**Table of surface energy and work function for films that contain indium**

Below are 8 films that contain indium. For each one, VASP calculations at the PBE level give the surface energy and work function shown.

```
crystal         crystal structure    film  surface energy (J/m²)  work function (eV)
InNi2Sn(110)              Heusler   6.7 Å                    0.6                4.44
MgIn3(111)             Cu3Au type   8.0 Å                    0.4                3.82
GaInN2(010)                  R-3m   4.8 Å                    1.5                4.70
InNiCu(11-20)                P3m1  10.6 Å                    1.1                4.44
In2Au(110)           antifluorite   9.5 Å                    0.5                4.11
In2CN(11-20)                 R-3m  10.0 Å                    1.2                4.64
Al2InN3(10-10)              P-3m1  13.1 Å                    2.7                4.46
InSn(10-10)             NiAs type   8.0 Å                    0.3                4.06
```

Of all entries, GaInN2(010) shows the largest work function (4.70 eV) and MgIn3(111) the smallest (3.82 eV). As the work function rises, the surface energy tends to rise too. GaInN2(010) and Al2InN3(10-10) go against the tendency. The work function of GaInN2(010) is larger (4.70 eV, compared with 4.46 eV), and still its surface energy is lower: 1.5 J/m² compared with 2.7 J/m². The mean work function is 4.60 eV for the 3 crystals that contain nitrogen and 4.17 eV for the rest. The work function is 4.44 eV for InNiCu(11-20) and 4.46 eV for Al2InN3(10-10), almost equal. The surface energy, however, is 1.1 J/m² for InNiCu(11-20) and 2.7 J/m² for Al2InN3(10-10).